The table lists the mean nearest-neighbour distance, density and effective electron mass of 7 crystals of four elements, calculated with r2SCAN in VASP.

| crystal | structure | mean nearest-neighbour distance (Å) | density (g/cm³) | electron mass (mₑ) |
|---|---|---|---|---|
| LaYH6O6 | P-6 | 1.1840 | 4.18 | 0.596 |
| Si3GeC2N8 | Pm | 1.6023 | 3.75 | 0.481 |
| HfPt2SnS8 | C2/m | 2.4315 | 6.01 | 0.377 |
| LuAl4In3O12 | R3 | 1.9334 | 6.69 | 0.342 |
| Ga2In2Te3Se | Fmm2 | 2.8572 | 5.71 | 0.199 |
| ZnCd3Te2Se2 | Cm | 2.6150 | 5.61 | 0.094 |
| Al2In3As3P2 | R3m | 2.4943 | 4.54 | 0.088 |

- As a tendency, the effective electron mass is smaller in those crystals whose mean nearest-neighbour distance is larger.
- Ga2In2Te3Se and Al2In3As3P2 depart from this pattern. The mean nearest-neighbour distance is larger for Ga2In2Te3Se (2.8572 Å) than for Al2In3As3P2 (2.4943 Å), yet the effective electron mass of Ga2In2Te3Se, at 0.199 mₑ, is larger than the 0.088 mₑ found for Al2In3As3P2.
- Among the crystals, 3 contain indium. Their effective electron masses average 0.210 mₑ, those of the others 0.387 mₑ.
- The effective electron mass ranges from 0.088 mₑ for Al2In3As3P2 to 0.596 mₑ for LaYH6O6.